### Point defects in crystals that contain hafnium: distance to the site's neighbours and substitution energy

PET-OMat-S calculations in UPET gave the distance to the site's neighbours and substitution energy listed here for 16 point defects in crystals that contain hafnium.

| crystal | crystal structure | defect | mean distance to neighbours (Å) | substitution energy (eV) |
|---|---|---|---|---|
| ZrHf2S6 | – | Sb-doped, sheet, cell of 27 atoms | 3.0187 | 3.072 |
| ZrHfAs3Se | Cmm2 | P-doped, +3% biaxial strain in the (110) plane, cell of 24 atoms | 2.8239 | -0.056 |
| SrHfO3 | I4/mcm | Pb-doped, cell of 40 atoms | 2.8026 | 4.061 |
| ZrHfS4 | P2_1/m | In-doped, cell of 24 atoms | 2.7051 | 4.457 |
| MgHfB4 | Pmmm | Ag-doped, cell of 24 atoms | 2.5591 | 2.317 |
| HfGaNi | P-62m | Zn-doped, cell of 27 atoms | 2.5535 | 0.497 |
| HfCoSi | half-Heusler | Zr-doped, cell of 24 atoms | 2.5171 | -0.019 |
| HfSnS4 | Imma | Al-doped, cell of 24 atoms | 2.4728 | -0.850 |
| Hf2Ti2NbN5 | R3m | Sb-doped, cell of 40 atoms | 2.3505 | 5.341 |
| Hf2TiC3 | P-3m1 | B-doped, cell of 24 atoms | 2.3107 | 1.162 |
| Zr3HfN4 | Cmmm | Nb-doped, cell of 32 atoms | 2.3081 | 1.671 |
| HfTi3C3N | R3m | Zr-doped, cell of 32 atoms | 2.2562 | 0.268 |
| HfTaNbC3 | P-3m1 | Ti-doped, cell of 36 atoms | 2.2438 | 0.394 |
| HfTiN2 | Pmmn | W-doped, cell of 32 atoms | 2.2268 | 3.422 |
| HfTi3CN | Amm2 | W-doped, cell of 24 atoms | 2.1407 | 0.394 |
| HfSiC2 | R3m | Nb-doped, +2.25% biaxial strain in the (0001) plane, cell of 28 atoms | 2.0657 | 0.472 |

Sb-doped Hf2Ti2NbN5 has the highest substitution energy in the table, 5.341 eV, and Al-doped HfSnS4 the lowest substitution energy, -0.850 eV. There is no clear link between distance to the site's neighbours and substitution energy here. P-doped ZrHfAs3Se (2.8239 Å) and Pb-doped SrHfO3 (2.8026 Å) hardly differ in distance to the site's neighbours, but their substitution energy is -0.056 eV and 4.061 eV.

All defects are neutral. Their energies refer to atoms exchanged with the pure elements.